### Results for point defects in crystals that contain cadmium: change in volume per atom and distance to the site's neighbours

The following table holds calculated change in volume per atom and distance to the site's neighbours for 10 point defects in crystals that contain cadmium. The calculations used PBE and were run in VASP.

```
crystal       crystal structure                                                             defect  change in volume (%)  mean distance to neighbours (Å)
Zn4CdS5                     R3m                                                            6.67% N                  -3.4                             1.99
ZnCd3Te2Se2                P3m1                                         Al-doped, cell of 32 atoms                  -0.4                             2.67
Zn2Cd4Te3Se3                 Cm                                                           8.33% Al                  -0.3                             2.53
CdFeO2                     R-3m                                                            7.14% N                  -0.1                             2.22
Zn3CdS4                    P3m1                                          P-doped, cell of 32 atoms                   0.0                             2.45
MgZnCdO3                 Cmc2_1                                                            16.7% N                   0.3                             2.09
Mg2Cd2SeS3                 Cmmm  Sb-doped, −1% biaxial strain in the (010) plane, cell of 32 atoms                   0.9                             2.85
Mg3Zn4CdS8                   Pm                                                             25% Al                   1.5                             2.34
Zn5Cd2Te6S                  R3m                                                             20% Ga                   1.9                             2.65
Mg2CdO3                   P-3m1                                          P-doped, cell of 24 atoms                   6.7                             2.46
```

The largest change in volume per atom in the table belongs to P-doped Mg2CdO3, the smallest change in volume per atom to Zn4CdS5 with 6.67% N. In this table, the distance to the site's neighbours and the change in volume per atom are not related in any clear way. For P-doped Zn3CdS4 and P-doped Mg2CdO3, the distance to the site's neighbours is almost the same (2.45 Å and 2.46 Å), while the change in volume per atom is 0.0 % for the first and 6.7 % for the second. The mean change in volume per atom is 2.4 % for the 4 crystals that contain magnesium and -0.4 % for the others.